What follows is a table of 7 crystals of space group P4/mmm together with their elastic constant C13 and shear modulus, each value calculated with SevenNet-l3i5 in SevenNet 0.13.0. Some of these crystals exist only on paper, and calculations like these cannot show whether all of them can be made.

```
crystal    C13 (GPa)  shear modulus (GPa)
GeSnSe2           14                 28.4
KGdRu2O6         139                 59.2
Mg2HfTiO6         91                 74.6
GeSnS2            21                 27.8
GeSnTe2            4                 27.8
TaTeF2            10                 37.1
TiGe2SnO6        118                 69.9
```

The two properties tend to move together: where the shear modulus is higher, the elastic constant C13 is usually higher too. Not every pair fits the tendency. The shear modulus of Mg2HfTiO6 (74.6 GPa) is higher than that of KGdRu2O6 (59.2 GPa), but the elastic constant C13 of Mg2HfTiO6, 91 GPa, is lower than the 139 GPa found for KGdRu2O6.